Listed here are 11 crystals of space group P-62m together with their Debye temperature and shear modulus. The calculations used PBEsol as implemented in the unnamed plane-wave code.

| crystal | elastic Debye temperature (K) | shear modulus (GPa) |
|---|---|---|
| YCdPd | 210.79 | 24 |
| HfAgSn | 214.50 | 34 |
| Pt5Mo | 268.70 | 77 |
| GaFe6Ge2 | 321.59 | 41 |
| TiTaGe | 382.52 | 88 |
| HfIrSi | 384.15 | 119 |
| HfMoSi | 398.30 | 95 |
| TiNbGe | 444.75 | 84 |
| Sc5GaN6 | 587.52 | 70 |
| Hf2NbMo3N6 | 655.45 | 204 |
| HfNb2Mo3N6 | 684.17 | 200 |

Crystals with a higher Debye temperature mostly have a higher shear modulus as well. Sc5GaN6 and TiTaGe go against this: Sc5GaN6 has the higher Debye temperature of the two (587.52 K against 382.52 K), yet its shear modulus is lower, 70 GPa against 88 GPa.

Another case runs against the tendency. The Debye temperature of TiNbGe (444.75 K) is higher than that of HfIrSi (384.15 K), whereas the shear modulus of TiNbGe (84 GPa) is lower than the shear modulus of HfIrSi (119 GPa). Split by whether they contain niobium, the crystals differ in mean shear modulus: 163 GPa for those 3, 68 GPa for the others.